## Point defects in crystals that contain germanium and their calculated maximum shift of a host atom and outward shift of the neighbours

Below are the maximum shift of a host atom and outward shift of the neighbours of 13 point defects in crystals that contain germanium. They were calculated with Tersoff. The program was LAMMPS.

| crystal | crystal structure | defect | max. shift of a host atom (Å) | mean outward shift of neighbours (Å) |
|---|---|---|---|---|
| SiGe | Pmma | Ge-on-Si antisite, +3% biaxial strain in the (010) plane, cell of 32 atoms | 0.036 | 0.04 |
| Si3Ge2 | R3m | Ge vacancy (site 1 of 4), cell of 39 atoms | 0.183 | 0.14 |
| Si3Ge5 | Cm | Ge vacancy (site 1 of 5), cell of 31 atoms | 0.175 | 0.10 |
| Si5Ge7 | R3 | Si vacancy (site 5 of 5), cell of 23 atoms | 0.150 | 0.14 |
| Si2Ge | C2/m | Ge-on-Si antisite (site 4 of 4), cell of 24 atoms | 0.035 | 0.03 |
| Si4Ge | R3m | Si-on-Ge antisite (site 2 of 2), cell of 40 atoms | 0.039 | -0.03 |
| Si7Ge5 | P3m1 | Si vacancy (site 4 of 7), cell of 47 atoms | 0.213 | 0.20 |
| Si5Ge | I-4m2 | Si vacancy (site 1 of 3), cell of 29 atoms | 0.246 | 0.25 |
| SiGe5 | Imm2 | Ge vacancy (next to 4 Ge), cell of 29 atoms | 0.130 | 0.12 |
| Si5Ge3 | Cm | Si vacancy (site 2 of 5), cell of 31 atoms | 0.249 | 0.18 |
| Si4Ge3 | Cm | Si-on-Ge antisite (site 1 of 6), cell of 28 atoms | 0.035 | -0.03 |
| Si7Ge | R3 | Ge-on-Si antisite (site 1 of 3), cell of 32 atoms | 0.044 | 0.04 |
| SiGe3 | C2/m | Si vacancy, +1% biaxial strain in the (11-20) plane, cell of 31 atoms | 0.143 | 0.14 |

Crystals with a larger outward shift of the neighbours mostly have a larger maximum shift of a host atom as well. The Si vacancy in SiGe3 and the Ge vacancy in Si3Ge5 go against this tendency. The outward shift of the neighbours of the Si vacancy in SiGe3 is larger, at 0.14 Å against 0.10 Å. Yet its maximum shift of a host atom is smaller, at 0.143 Å against 0.175 Å.